For 7 crystals of space group P2, formation energy, bulk modulus, volume per atom and Young's modulus were calculated with PBE, using the unnamed code. The results are collected below.

| crystal | formation energy (eV/atom) | bulk modulus (GPa) | volume per atom (Å³) | Young's modulus (GPa) |
|---|---|---|---|---|
| ZrHfTi2S8 | -1.3126 | 56.9 | 20.999 | 95 |
| Al2Ga2SbAs2P | -0.3429 | 61.8 | 24.397 | 95 |
| LuYTa2O8 | -3.2340 | 87.6 | 12.503 | 127 |
| Lu2TaNbO8 | -3.1590 | 94.3 | 12.234 | 112 |
| LuScTaNbO8 | -3.1381 | 156.6 | 12.334 | 158 |
| Hf2TiSnO8 | -2.8589 | 170.8 | 13.668 | 128 |
| Sc2TaNbO8 | -3.1313 | 171.7 | 11.904 | 180 |

Al2Ga2SbAs2P has the highest formation energy in the table (-0.3429 eV/atom), and LuYTa2O8 has the lowest formation energy (-3.2340 eV/atom). For most crystals, the larger the volume per atom, the higher the formation energy. Compare LuYTa2O8 and Sc2TaNbO8. With 12.503 Å³, the volume per atom of LuYTa2O8 is larger than the 11.904 Å³ of Sc2TaNbO8, yet its formation energy, -3.2340 eV/atom, is lower than -3.1313 eV/atom. Crystals that contain tantalum, 4 in number, average -3.1656 eV/atom in formation energy, compared with -1.5048 eV/atom for the rest.